Calculated maximum zone-centre phonon frequency without LO shift and bulk modulus of crystals of space group P2/m

This table holds calculated maximum zone-centre phonon frequency without LO shift and bulk modulus for 9 crystals of space group P2/m. The calculations used PBEsol and were run in the unnamed code.

```
crystal	max. phonon at Γ, no LO shift (cm⁻¹)	bulk modulus (GPa)
ZrHfW2O8	734.32	232.2
LuYF6	459.73	87.9
La2Fe3Ru3Si4	449.74	167.7
W3MoSi8	446.08	229.5
CsRbBi2F8	421.46	47.5
SrYbMg4Sb4	262.91	42.4
SrEuMg4Sb4	259.48	41.6
ReW3	216.59	338.8
Ta5Nb	173.85	203.0
```

For ZrHfW2O8 the maximum zone-centre phonon frequency without LO shift is 734.32 cm⁻¹, the highest value here. For Ta5Nb it is 173.85 cm⁻¹, the lowest value. For these crystals, the maximum zone-centre phonon frequency without LO shift and the bulk modulus appear unrelated.